### Volume per atom and density for crystals that contain titanium

The following volume per atom and density of 11 crystals that contain titanium come from calculations I ran in tblite with GFN1-xTB. I did not calculate the mean atomic mass. It follows from the chemical formula.

```
crystal   structure  volume per atom (Å³)  mean atomic mass (u)  density (g/cm³)
Ti2VCN2          C2                  8.71                    31             5.93
Ti2VCN2        Imm2                  8.72                    31             5.92
Ti3VC2N2        R3m                  8.97                    31             5.70
ScTi3N4        Cmmm                  9.32                    31             5.45
Ti4CN3         Cmmm                  9.35                    31             5.45
Ti2CN          Pmmn                  9.52                    30             5.31
Ti2CN        P4/nmm                  9.52                    30             5.31
Ti3WCN3        P3m1                  9.68                    48             8.18
TiC         WC type                 10.53                    30             4.72
TiC          P6_3mc                 10.60                    30             4.69
Ti2CuS4      spinel                 17.86                    41             3.82
```

The volume per atom is largest for Ti2CuS4 and smallest for Ti2VCN2 (C2). Crystals with a larger volume per atom mostly have a lower density. Ti3WCN3 and ScTi3N4 go against this: Ti3WCN3 has the larger volume per atom of the two (9.68 Å³ against 9.32 Å³), yet its density is higher (8.18 g/cm³ against 5.45 g/cm³). Although the atoms of Ti3WCN3 take up more room than those of ScTi3N4, Ti3WCN3 has the higher density. This follows from the mean atomic mass, which is 48 u for Ti3WCN3 and 31 u for ScTi3N4. The larger mass outweighs the larger volume. Among the 8 entries that contain nitrogen, the volume per atom averages 9.22 Å³. The remaining crystals average 13.00 Å³. Ti2CN (Pmmn) and Ti3WCN3 have nearly the same volume per atom (9.52 Å³ and 9.68 Å³) but clearly different density (5.31 g/cm³ and 8.18 g/cm³). I cannot tell from these calculations whether every crystal listed can be made, and some are known only on paper.